## Minimum direct gap, mean nearest-neighbour distance and density for crystals of two elements

This table gives the minimum direct gap, mean nearest-neighbour distance and density of 20 crystals of two elements. The values come from rev-vdW-DF2 calculations run in VASP 6.6.1. The mean atomic mass is not a result of the calculations. It follows from the formula.

```
crystal,structure,mean atomic mass (u),minimum direct gap (eV),mean nearest-neighbour distance (Å),density (g/cm³)
InS,R3m,73.4,0.61,2.54,4.589
GeSe,wurtzite,75.8,1.19,2.61,4.409
BiCl,C2/m,122.2,0.46,2.85,6.480
AlBr3,R-3,66.7,3.78,2.52,4.104
SBr,Aea2,56.0,1.82,2.13,3.329
PbBr2,P6_3mc,122.3,2.42,3.06,5.740
GeBr4,P-43m,78.4,1.95,2.31,3.715
GeS2,CdI2 type,45.6,1.13,2.43,3.832
MoSe3,Pnma,83.2,0.21,2.36,5.350
SeBr,Aea2,79.4,1.32,2.40,4.619
ZrS3,P2_1/m,46.9,1.19,2.35,3.756
Te2C,Pa-3,89.1,1.21,1.92,4.273
ZrBr4,P2/c,82.2,2.73,2.56,4.225
SiBr4,P2_1/c,69.5,3.86,2.21,3.530
BeS,zinc blende,20.5,5.65,2.11,2.372
Al2O3,C2/m,20.4,4.90,1.80,3.553
SiP,Cmc2_1,29.5,1.28,2.28,2.397
SnO2,CdI2 type,50.2,1.72,2.12,6.128
AlP,zinc blende,29.0,3.15,2.38,2.327
Sb2Se3,C2/m,96.1,0.18,2.68,5.872
```

A higher mean atomic mass tends to go with a higher density. The rule does not hold for every pair. Against the trend, the density of ZrBr4 is lower than that of SnO2, at 4.225 g/cm³ against 6.128 g/cm³. This holds although the mean atomic mass of ZrBr4 is higher, at 82.2 u against 50.2 u. Density is mean atomic mass over volume per atom. ZrBr4 has heavier atoms than SnO2. Its volume per atom is larger, at 32.3 Å³ against 13.6 Å³. This outweighs the mass, so ZrBr4 is less dense.